Here we present maximum shift of a host atom, defect formation energy and gap between filled and empty levels for 10 oxygen interstitials in crystals that contain antimony, all calculated with PBEsol in VASP 6.6.1.

```
crystal      crystal structure                            defect  max. shift of a host atom (Å)  defect formation energy (eV)  gap between filled and empty levels (eV)
Al3In2Sb3P2                R3m  O interstitial, cell of 31 atoms                            0.5                         −3.07                                     0.000
Li3Sb                 P6_3/mmc  O interstitial, cell of 25 atoms                            1.1                         −2.55                                     0.392
AlIn2Sb2As                P3m1  O interstitial, cell of 25 atoms                            0.5                         −2.19                                     0.015
Na6BiSb                  P-6m2  O interstitial, cell of 25 atoms                            1.2                         −2.14                                     0.043
Al3InSb4                 P-43m  O interstitial, cell of 33 atoms                            0.6                         −2.10                                     0.792
AlSb               zinc blende  O interstitial, cell of 55 atoms                            0.5                         −2.05                                     1.081
Al4Sb3As                 P-43m  O interstitial, cell of 33 atoms                            0.6                         −1.94                                     0.802
In5SbAs4                   R3m  O interstitial, cell of 31 atoms                            0.5                         −1.03                                     0.000
Ta2NbSbO10                  Cm  O interstitial, cell of 29 atoms                            0.7                          0.45                                     2.274
BaTaSbO6                  P312  O interstitial, cell of 28 atoms                            0.5                          0.71                                     2.838
```

The O interstitial in BaTaSbO6 shows the highest defect formation energy in the table, at 0.71 eV, while the O interstitial in Al3In2Sb3P2 shows the lowest, at −3.07 eV. The gap between filled and empty levels and the defect formation energy broadly rise together: where the gap between filled and empty levels is larger, the defect formation energy is mostly higher.

Compare the O interstitial in Li3Sb and the O interstitial in In5SbAs4: the gap between filled and empty levels is larger for the O interstitial in Li3Sb (0.392 eV against 0.000 eV), while the defect formation energy of the O interstitial in Li3Sb is lower (−2.55 eV against −1.03 eV). The mean defect formation energy comes to −2.27 eV across the 5 crystals that contain aluminium, and to −0.91 eV across the others. Defect energies are for neutral defects, with atoms exchanged with the pure elements.